The data set covers 7 films that contain iridium. For each of them it gives the work function, density of states near the Fermi level and surface energy, calculated with PBEsol using VASP 6.6.1.

\begin{tabular}{lrrrrr}
\hline
crystal & crystal structure & film & work function (eV) & DOS within 0.2 eV of the Fermi level (states/eV per atom) & surface energy (J/m²) \\
\hline
Li2GaIr(110) & F-43m & 6.3 Å & 3.80 & 0.24 & 1.2 \\
MgIr2Si(110) & Heusler & 4.2 Å & 4.45 & 0.81 & 1.6 \\
NiPd2IrGe2(001) & P-4m2 & 6.4 Å & 4.78 & 0.71 & 1.4 \\
Al2CoIr(110) & P4/mmm & 8.3 Å & 5.05 & 0.60 & 2.3 \\
IrS2(001) & Pa-3 & 11.3 Å & 5.10 & 0.35 & 0.7 \\
Ir3W(0001) & P6\_3/mmc & 8.8 Å & 5.44 & 0.73 & 3.0 \\
IrRuO4(010) & Cmmm & 12.6 Å & 5.89 & 0.56 & 1.5 \\
\hline
\end{tabular}

As a tendency, density of states near the Fermi level and surface energy rise together. Entries with a higher density of states near the Fermi level generally show a higher surface energy. For MgIr2Si(110) and Al2CoIr(110) the tendency is reversed: density of states near the Fermi level 0.81 states/eV per atom against 0.60 states/eV per atom, surface energy 1.6 J/m² against 2.3 J/m², so MgIr2Si(110) has the higher density of states near the Fermi level but the lower surface energy. Of all entries, Ir3W(0001) has the highest surface energy (3.0 J/m²) and IrS2(001) the lowest (0.7 J/m²).